For 11 crystals of space group P6_3/mmc that contain sodium I calculated the band gaps with r2SCAN, running the calculations in VASP. The results are in the table that follows. All structures come from an earlier relaxation with PBEsol. The column for mean atomic mass needs no calculation. It follows from the formula of each crystal.

| crystal | band gap (eV) | mean atomic mass (u) |
|---|---|---|
| Na2S | 2.5 | 26.0 |
| NaO | 2.4 | 19.5 |
| NaS | 1.7 | 27.5 |
| Na3Sb | 1.0 | 47.7 |
| Na3P | 1.0 | 25.0 |
| NaNbS2 | 0.8 | 45.0 |
| NaNbSe2 | 0.7 | 68.5 |
| BaNa2 | 0.0 | 61.1 |
| NaNiO2 | 0.0 | 28.4 |
| CsNa2 | 0.0 | 59.6 |
| NaAuTe | 0.0 | 115.9 |

As a tendency, the band gap falls as the mean atomic mass rises in this table. Compare NaNbSe2 with NaNiO2. Although NaNbSe2 has the higher mean atomic mass, 68.5 u against 28.4 u, its band gap of 0.7 eV is larger than that of NaNiO2, 0.0 eV. If I take the 3 crystals that contain sulfur, their band gaps average 1.7 eV. For the rest of the table the average is 0.6 eV.